Calculated effective hole mass and minimum direct gap are given here for 14 crystals of space group P4/mmm. The method is PBE, and the program is VASP.

| crystal | hole mass (mₑ) | minimum direct gap (eV) |
|---|---|---|
| KYTi2O6 | 1.433 | 2.0 |
| LuY2ClO4 | 1.165 | 2.2 |
| CsCaI2Cl | 1.047 | 4.2 |
| SrMgCl4 | 0.999 | 3.2 |
| Li6S2ICl | 0.937 | 3.7 |
| CaTi2SnO6 | 0.815 | 1.7 |
| LiInBr2 | 0.780 | 1.6 |
| TaAlPb2O6 | 0.504 | 1.6 |
| Ti3SnPb2O9 | 0.452 | 1.4 |
| Cs2BaPbCl6 | 0.400 | 2.9 |
| NbGaSn2O6 | 0.379 | 0.9 |
| Cs2GePbCl6 | 0.174 | 1.4 |
| Tl2SnPbI6 | 0.084 | 0.8 |
| NaSnBr2Cl | 0.059 | 0.5 |

At 4.2 eV, CsCaI2Cl has the largest minimum direct gap in the table. At the other end stands NaSnBr2Cl, with 0.5 eV. The minimum direct gap and the effective hole mass tend to rise together in this table.

The tendency fails for Li6S2ICl and KYTi2O6. The minimum direct gap is 3.7 eV for Li6S2ICl and 2.0 eV for KYTi2O6. The effective hole mass is 0.937 mₑ for Li6S2ICl and 1.433 mₑ for KYTi2O6, so that of Li6S2ICl is smaller. Split the table by whether the crystals contain tin. The 5 that do have a mean minimum direct gap of 1.1 eV. The others have a mean of 2.5 eV.